Calculated mean nearest-neighbour distance and surface energy of films that contain cobalt

Each row gives the calculated mean nearest-neighbour distance and surface energy of one of 16 films that contain cobalt (PET-OMat-S, UPET 0.3.1).

| crystal | crystal structure | film | mean nearest-neighbour distance (Å) | surface energy (J/m²) |
|---|---|---|---|---|
| CoCuSn4(101) | P4/mmm | 7.2 Å | 2.6845 | 0.5 |
| TiCo3(111) | Cu3Au type | 6.1 Å | 2.5066 | 2.3 |
| CoRh(11-20) | WC type | 6.6 Å | 2.5027 | 2.4 |
| CoCu2(001) | I4/mmm | 16.5 Å | 2.4884 | 1.6 |
| Al2CoPt2(010) | Imm2 | 5.6 Å | 2.4676 | 1.7 |
| ZnCo(10-10) | P6/mmm | 11.3 Å | 2.4477 | 1.3 |
| Co2Ag(110) | I4/mmm | 9.4 Å | 2.4454 | 1.5 |
| Ti2Al3Co3(11-20) | R3m | 4.1 Å | 2.4439 | 1.4 |
| Fe4Co(110) | I4/m | 13.3 Å | 2.4397 | 2.6 |
| Co2Pd(11-20) | CdI2 type | 6.6 Å | 2.4299 | 1.9 |
| Fe6Co5Ni(010) | Cmmm | 11.9 Å | 2.4215 | 2.3 |
| MnCo2(0001) | CdI2 type | 6.0 Å | 2.4117 | 2.2 |
| Co2SiGe(100) | P2_1 | 4.5 Å | 2.3603 | 1.4 |
| Be2GaCo4Ge(11-20) | R-3m | 7.7 Å | 2.3259 | 2.0 |
| HfCo2Si2(100) | I4/mmm | 3.7 Å | 2.3210 | 2.3 |
| CoNi2Si6(10-10) | P-3m1 | 6.6 Å | 2.2945 | 1.5 |

CoCuSn4(101) has the largest mean nearest-neighbour distance in the table, 2.6845 Å, and CoNi2Si6(10-10) the smallest, 2.2945 Å. These data show no clear trend of surface energy with mean nearest-neighbour distance. With mean nearest-neighbour distance 2.4439 Å for Ti2Al3Co3(11-20) and 2.4397 Å for Fe4Co(110), the two are close, yet their surface energies differ clearly: 1.4 J/m² against 2.6 J/m².